## On the Poisson's ratio, longitudinal speed of sound and mean nearest-neighbour distance of crystals of three elements

For 8 crystals of three elements, the Poisson's ratio, longitudinal speed of sound and mean nearest-neighbour distance were calculated with HSE06 in the unnamed code, and the results are collected in the following table.

```
crystal    structure  Poisson's ratio  longitudinal speed of sound (km/s)  mean nearest-neighbour distance (Å)
Al8CoNi3       Pm-3m             0.32                                6.68                                2.419
Zr4Si3Ge5         Cm             0.20                                6.23                                2.632
NbAl5Pt2      I4/mmm             0.29                                5.32                                2.584
ZrTaV4          Pmma             0.39                                5.22                                2.610
HfZn3Al3        R-3m             0.23                                5.14                                2.798
Ta4NiPt         I422             0.30                                4.91                                2.619
BaSrO2         P-6m2             0.30                                4.77                                2.631
Y3Zn2Cu       P4/mmm             0.27                                4.38                                3.063
```

Crystals with a higher Poisson's ratio tend to have a smaller mean nearest-neighbour distance. The tendency does not hold for Y3Zn2Cu and Zr4Si3Ge5. Here Y3Zn2Cu has the higher Poisson's ratio (0.27, against 0.20 for Zr4Si3Ge5), but its mean nearest-neighbour distance, 3.063 Å, is larger than the 2.632 Å found for Zr4Si3Ge5. The values of the mean nearest-neighbour distance extend from 2.419 Å, obtained for Al8CoNi3, up to 3.063 Å, obtained for Y3Zn2Cu.